# Table of mean nearest-neighbour distance, density and maximum atomic spin moment for crystals that contain nickel

The following table gives calculated mean nearest-neighbour distance, density and maximum atomic spin moment for 8 crystals that contain nickel. The calculations used r2SCAN as implemented in VASP 6.6.1.

```
crystal      structure  mean nearest-neighbour distance (Å)  density (g/cm³)  max. spin moment of an atom (μB)
Ni3Pd            Fm-3m                               2.4883             9.89                               0.8
Fe3Ni2AgPt6       C2/m                               2.6324            15.36                               3.5
BaNiF4          Cmc2_1                               2.0882             5.21                               1.8
Fe4Ni             Fmmm                               2.4427             8.14                               2.8
TiNi2O4         spinel                               1.9051             5.28                               1.6
Co4NiGe          P-6m2                               2.3277             9.00                               1.9
Fe3Ni3Pt2        P-4m2                               2.5817            12.20                               3.2
Ni6PdPt           Pmm2                               2.4941            11.45                               0.9
```

Where the mean nearest-neighbour distance is larger, the density is usually higher too. BaNiF4 has a larger mean nearest-neighbour distance than TiNi2O4 (2.0882 Å against 1.9051 Å), yet its density is lower, at 5.21 g/cm³ against 5.28 g/cm³. Fe3Ni2AgPt6 shows the largest mean nearest-neighbour distance in the table (2.6324 Å), while TiNi2O4 shows the smallest mean nearest-neighbour distance (1.9051 Å).